The table below lists the cohesive energy and bulk modulus of 15 crystals of two elements. All values were calculated with PBEsol in the unnamed plane-wave code.

| crystal | structure | cohesive energy (eV/atom) | bulk modulus (GPa) |
|---|---|---|---|
| WB | Cmcm | 8.3 | 360 |
| TaP | I4_1md | 7.5 | 218 |
| AlPd | CsCl type | 5.0 | 171 |
| ZrAu2 | I4/mmm | 5.4 | 166 |
| CoSb | NiAs type | 4.7 | 152 |
| BSi | P6_3mc | 5.4 | 125 |
| LuSi | Cmcm | 5.7 | 103 |
| CdS | Fm-3m | 2.8 | 84 |
| Li2O | antifluorite | 4.1 | 83 |
| SnGe3 | I4/mmm | 3.8 | 67 |
| ZnSe | F-43m | 3.0 | 65 |
| SnSe | Cmcm | 3.7 | 41 |
| SnCl | P6_3mc | 3.2 | 37 |
| TeO2 | P2_12_12_1 | 4.2 | 24 |
| AlCl3 | C2/m | 3.8 | 3 |

In most cases, a higher bulk modulus goes together with a higher cohesive energy. A comparison of CdS with TeO2 runs against this tendency: CdS has a higher bulk modulus (84 GPa against 24 GPa), and yet its cohesive energy, 2.8 eV/atom, is lower than the 4.2 eV/atom of TeO2. ZnSe and AlCl3 are likewise an exception, since ZnSe has the higher bulk modulus, 65 GPa compared with 3 GPa, but a cohesive energy that is lower: 3.0 eV/atom compared with 3.8 eV/atom. The 3 crystals that contain tin have a mean cohesive energy of 3.6 eV/atom, compared with 5.0 eV/atom for the remaining crystals.